**The electron affinity and band gap of films with (11-20) faces from calculation**

Below are the electron affinity and band gap of 11 films with (11-20) faces, obtained from PBE calculations in VASP. The crystal structures had been relaxed beforehand with PBEsol.

```
crystal            crystal structure             film  electron affinity (eV)  band gap (eV)
Na2HCl(11-20)                   R-3m            3.7 Å                   1.396          3.471
SiC(11-20)                  wurtzite  6.2 Å, H-capped                   1.892          3.406
ZnS(11-20)                  wurtzite            5.7 Å                   3.329          2.861
LiGaO2(11-20)                   R-3m            7.3 Å                   3.330          2.460
GePb4Te4Se(11-20)                R3m            4.4 Å                   3.664          0.977
Cd2SeS(11-20)                   P3m1            4.2 Å                   3.694          2.282
GaInSb2(11-20)                  P3m1            4.4 Å                   3.737          1.276
MgGeN2(11-20)                   R-3m            7.4 Å                   3.938          0.335
GeSnTeS(11-20)                   R3m            8.3 Å                   3.959          0.687
ZnHg4Se5(11-20)                  R3m            4.3 Å                   4.062          1.314
InN(11-20)                  wurtzite            8.8 Å                   4.898          0.416
```

No crystal in the table exceeds InN(11-20) in electron affinity, at 4.898 eV, and none falls below Na2HCl(11-20), at 1.396 eV. Crystals with a larger electron affinity tend to have a smaller band gap. One departure from this trend concerns ZnHg4Se5(11-20) and GePb4Te4Se(11-20). Although the electron affinity of ZnHg4Se5(11-20) is larger (4.062 eV versus 3.664 eV), its band gap is larger (1.314 eV versus 0.977 eV). GePb4Te4Se(11-20) and Cd2SeS(11-20) have nearly the same electron affinity, 3.664 eV and 3.694 eV, but clearly different values of band gap, 0.977 eV and 2.282 eV.